Given below are formation energy, density and lattice parameter a of 15 crystals of space group P-3m1 that contain nitrogen, as calculated with PET-MAD-S 1.6 using UPET 0.3.1. The mean atomic mass is given by the chemical formula alone and was not calculated.

| crystal | formation energy (eV/atom) | density (g/cm³) | a (Å) | mean atomic mass (u) |
|---|---|---|---|---|
| TaWN2 | −0.67 | 15.7 | 2.86 | 98.2 |
| Hf2NbN3 | −1.68 | 11.9 | 3.21 | 82.0 |
| Ba2NF | −2.00 | 5.7 | 3.87 | 76.9 |
| Nb4Ru2CN | −0.54 | 9.1 | 3.05 | 75.0 |
| LuYN2 | −2.06 | 8.7 | 3.40 | 73.0 |
| Zr2HfCN2 | −1.72 | 9.0 | 3.27 | 66.8 |
| HfMo3N4 | −0.74 | 10.4 | 2.91 | 65.3 |
| Nb4Al2CN | −0.70 | 6.6 | 3.06 | 56.5 |
| ZrMo2N3 | −0.80 | 8.5 | 2.98 | 54.2 |
| ZrMoN2 | −0.99 | 7.9 | 3.02 | 53.8 |
| ScInN2 | −1.08 | 6.5 | 3.23 | 46.9 |
| Ti4AlInN2 | −1.27 | 5.4 | 3.05 | 45.2 |
| VMoN2 | −0.91 | 7.8 | 2.81 | 43.7 |
| Sc2VN3 | −1.88 | 5.0 | 3.06 | 30.5 |
| ZnBe2N2 | −0.77 | 4.8 | 2.95 | 22.3 |

Where the lattice parameter a is larger, the formation energy is usually lower. Against this trend, the formation energy of Nb4Ru2CN (−0.54 eV/atom) is higher than that of VMoN2 (−0.91 eV/atom), even though the lattice parameter a of Nb4Ru2CN (3.05 Å) is larger than that of VMoN2 (2.81 Å). One more exception concerns Nb4Al2CN and ZrMoN2. The lattice parameter a is larger for Nb4Al2CN (3.06 Å) than for ZrMoN2 (3.02 Å), while the formation energy of Nb4Al2CN (−0.70 eV/atom) is higher than that of ZrMoN2 (−0.99 eV/atom). The largest lattice parameter a is found for Ba2NF (3.87 Å), the smallest for VMoN2 (2.81 Å).